**Calculated mean nearest-neighbour distance, surface energy and electron affinity for films that contain lutetium**

The table below lists the calculated mean nearest-neighbour distance, surface energy and electron affinity of 9 films that contain lutetium. All values were obtained with PBEsol in GPAW 26.7.0.

```
crystal         crystal structure    film  mean nearest-neighbour distance (Å)  surface energy (J/m²)  electron affinity (eV)
Lu2S3(0001)                  R-3c   9.0 Å                                2.604                   0.24                   4.709
Li2LuBiS4(010)               C2/m   5.8 Å                                2.551                   0.96                   4.218
LuCuS2(11-20)                P3m1   7.6 Å                                2.321                   0.78                   3.061
Lu2O3(0001)                 P-3m1  11.4 Å                                2.219                   0.88                   2.930
KLuF4(11-20)                 R-3m   7.7 Å                                2.210                   0.36                   1.318
LuF3(11-20)                 P-3m1   7.7 Å                                2.135                   0.46                   1.970
LuYO3(11-20)             P6_3/mmc   5.5 Å                                2.122                   1.40                   1.882
LuCuIN(11-20)                P3m1   5.6 Å                                2.099                   0.78                   2.818
LuVO4(001)                 I4_1/a   8.2 Å                                1.805                   0.77                   4.880
```

Of all the entries, LuYO3(11-20) shows the highest surface energy and Lu2S3(0001) the lowest: 1.40 J/m² against 0.24 J/m². The surface energy does not appear to follow the mean nearest-neighbour distance in any recognisable way here. Similar mean nearest-neighbour distances of 2.219 Å and 2.210 Å conceal a clear difference in surface energy between Lu2O3(0001) and KLuF4(11-20): 0.88 J/m² compared with 0.36 J/m².